# Calculated degree of spin polarisation near the Fermi level and density of states near the Fermi level for crystals that contain oxygen

Here I have collected degree of spin polarisation near the Fermi level and density of states near the Fermi level for 8 crystals that contain oxygen. All values were calculated with PBEsol, using the unnamed plane-wave code.

```
crystal           structure  degree of spin polarisation (%)  DOS within 0.2 eV of the Fermi level (states/eV per atom)
TiCr3O6                  R3                              100                                                       0.38
Fe2O3                  R-3c                              100                                                       0.78
SrFeO2               P4/mmm                               99                                                       0.46
FePbO2               P4/mmm                               88                                                       0.52
CdCu2SnO4             P-3m1                               52                                                       0.43
MnO2                 rutile                               34                                                       0.24
SrRuO3     cubic perovskite                                7                                                       0.59
CaRuO3     cubic perovskite                                7                                                       0.55
```

Degree of spin polarisation near the Fermi level and density of states near the Fermi level do not appear to be connected in any clear way here. With degrees of spin polarisation near the Fermi level of 100 % and 99 %, Fe2O3 and SrFeO2 are close in degree of spin polarisation near the Fermi level, yet the density of states near the Fermi level is 0.78 states/eV per atom for Fe2O3 and 0.46 states/eV per atom for SrFeO2.